### Calculated densities for crystals of space group Fmmm

This table covers 17 crystals of space group Fmmm. Its columns hold the densities, which we obtain from PBEsol calculations in the unnamed plane-wave code. We obtain the mean atomic mass from the formula alone, not from the calculations.

```
crystal        density (g/cm³)  mean atomic mass (u)
MgAl3B8                   3.09                    16
Cd3Br2Cl2F2               3.98                    67
HgSi4                     5.56                    63
TiMnB                     6.29                    38
Cs2AgAuO2                 6.37                   100
Ta2Al9W                   7.12                    66
Sn                        7.50                   119
NaPdPb                    8.51                   112
Al2Co3Ag3                 8.57                    69
Mn2Fe3                    8.59                    55
Nd2PtO4                   9.16                    78
MnFe4Co6Ni4Pd             9.16                    61
AlW2                     14.24                   132
TiW2                     14.67                   139
Cr2Pd3Pt3                14.72                   126
NbW2                     15.74                   154
W4Mo                     17.67                   166
```

Where the density is higher, the mean atomic mass tends to be higher too. The tendency fails for MnFe4Co6Ni4Pd against Cs2AgAuO2: the density of MnFe4Co6Ni4Pd is higher (9.16 g/cm³ versus 6.37 g/cm³), and still its mean atomic mass is lower (61 u versus 100 u). We see that Cs2AgAuO2 is less dense than MnFe4Co6Ni4Pd despite its heavier atoms. Each atom of Cs2AgAuO2 takes up 26.176 Å³, while each atom of MnFe4Co6Ni4Pd takes up 11.027 Å³. Because density is mass per atom divided by volume per atom, the larger volume decides the outcome. Of all entries, W4Mo shows the highest density (17.67 g/cm³), while MgAl3B8 shows the lowest density (3.09 g/cm³).